Calculated values of volume per atom and band gap for crystals that contain lead

Calculations with vdW-DF-C09 in SIESTA yield the volume per atom and band gap for 10 crystals that contain lead. These values make up the table.

```
crystal,volume per atom (Å³),band gap (eV)
Si4Ge4Sn3Pb (P1),26.356,0.0
PbSnS2 (P4/mmm),25.371,0.0
SrLi2PbN2 (Fmmm),17.611,0.0
Sc2SnPbO6 (P4/mmm),14.467,0.0
PbSe (rock salt),29.054,0.4
SrPbH4 (P4/nmm),14.436,0.4
PbTiO3 (cubic perovskite),12.201,1.6
PbTiO3 (P4mm),12.254,1.7
ZrTi2Pb3O9 (Pmm2),13.199,2.2
CaTiSnPbO6 (F-43m),12.707,3.0
```

The volume per atom is largest for PbSe (29.054 Å³). It is smallest for PbTiO3 (cubic perovskite) (12.201 Å³). Crystals with a larger band gap tend to have a smaller volume per atom. The tendency does not hold for PbSe and SrLi2PbN2. Although the band gap is larger for PbSe, at 0.4 eV compared with 0.0 eV, its volume per atom of 29.054 Å³ is larger than the 17.611 Å³ of SrLi2PbN2.